### Computed band gaps of crystals of three elements

This table holds the band gaps that I calculated for 6 crystals of three elements. The calculations were done with RPBE in ABINIT. The geometries had been relaxed with LDA before I ran these calculations. The mean atomic mass is not a result of the calculations. It follows directly from the formula.

```
crystal          band gap (eV)  mean atomic mass (u)
Ga4Sb3As (Pmm2)           0.15                 89.89
Si3GeO8 (C2)              5.22                 23.74
Si3SnO8 (C2)              3.81                 27.58
TiSi5N8 (I-4)             2.85                 21.45
GaIn2N3 (P3m1)            0.31                 56.90
Ga4AsP3 (Pmm2)            1.44                 55.84
```

Crystals with a higher mean atomic mass mostly have a smaller band gap. An exception is Si3GeO8: its mean atomic mass (23.74 u) is higher than that of TiSi5N8 (21.45 u), yet its band gap (5.22 eV) is larger than that of TiSi5N8 (2.85 eV). The mean band gap is 3.96 eV for the 3 crystals that contain silicon and 0.63 eV for those that do not.